# Density, formation energy and maximum atomic spin moment of crystals that contain iron

For each of 12 crystals that contain iron, the following table gives the density, formation energy and maximum atomic spin moment as calculated with PBE in the unnamed code.

<table>
<tr><th>crystal</th><th>structure</th><th>density (g/cm³)</th><th>formation energy (eV/atom)</th><th>max. spin moment of an atom (μB)</th></tr>
<tr><td>Fe2RuSbO6</td><td>R3</td><td>6.213</td><td>-1.019</td><td>3.433</td></tr>
<tr><td>Na2CrFeF6</td><td>C2/m</td><td>3.565</td><td>-2.300</td><td>3.285</td></tr>
<tr><td>Fe5Pd3Rh2</td><td>P4/mmm</td><td>9.770</td><td>-0.031</td><td>3.037</td></tr>
<tr><td>FeCo2Pd</td><td>P4mm</td><td>9.378</td><td>0.017</td><td>2.830</td></tr>
<tr><td>Fe2CoNi</td><td>Amm2</td><td>8.343</td><td>-0.008</td><td>2.707</td></tr>
<tr><td>Mn2FeCo</td><td>F-43m</td><td>8.173</td><td>0.068</td><td>2.583</td></tr>
<tr><td>Fe3Ni5B4</td><td>Pm</td><td>7.819</td><td>-0.249</td><td>2.017</td></tr>
<tr><td>Cr3Fe3Ge2</td><td>P-6m2</td><td>8.055</td><td>0.016</td><td>1.925</td></tr>
<tr><td>Fe3CoB2</td><td>Fmm2</td><td>7.727</td><td>-0.304</td><td>1.924</td></tr>
<tr><td>FeMoPbP</td><td>Pm</td><td>9.716</td><td>0.039</td><td>1.063</td></tr>
<tr><td>FeNi2B3</td><td>C2/m</td><td>7.111</td><td>-0.292</td><td>0.710</td></tr>
<tr><td>FeCo3Si3Ge</td><td>R3</td><td>7.137</td><td>-0.449</td><td>0.497</td></tr>
</table>

Of all entries, Na2CrFeF6 has the lowest formation energy at -2.300 eV/atom, whereas Mn2FeCo reaches 0.068 eV/atom, the highest formation energy listed. Moving to entries with a higher formation energy, one usually finds that the density is higher as well. An exception is Mn2FeCo: its formation energy (0.068 eV/atom) is higher than that of Fe5Pd3Rh2 (-0.031 eV/atom), yet its density, 8.173 g/cm³, is lower than that of Fe5Pd3Rh2 (9.770 g/cm³).